Surface energy, work function and density of states near the Fermi level for a set of films with (111) faces

The surface energy, work function and density of states near the Fermi level listed here for 9 films with (111) faces are calculated values (PBEsol, VASP 6.6.1).

```
crystal	crystal structure	film	surface energy (J/m²)	work function (eV)	DOS within 0.2 eV of the Fermi level (states/eV per atom)
Cu(111)	fcc	22.7 Å	1.60	4.9	0.312
W(111)	bcc	16.4 Å	3.82	4.3	0.487
Sn(111)	fcc	8.2 Å	0.41	3.7	0.592
TiAl2(111)	fluorite	17.8 Å	1.39	4.5	0.844
MnPt3(111)	Cu3Au type	20.1 Å	1.99	5.3	0.863
TaRu3(111)	Cu3Au type	8.9 Å	2.64	4.8	1.032
HgPt3(111)	Cu3Au type	4.6 Å	1.36	5.3	1.297
Zr3Cd(111)	Cu3Au type	5.1 Å	1.68	4.0	1.480
Sc3In(111)	Cu3Au type	7.7 Å	1.28	3.8	1.643
```

The highest density of states near the Fermi level belongs to Sc3In(111), at 1.643 states/eV per atom, and the lowest density of states near the Fermi level to Cu(111), at 0.312 states/eV per atom. No consistent trend links density of states near the Fermi level and surface energy in these data.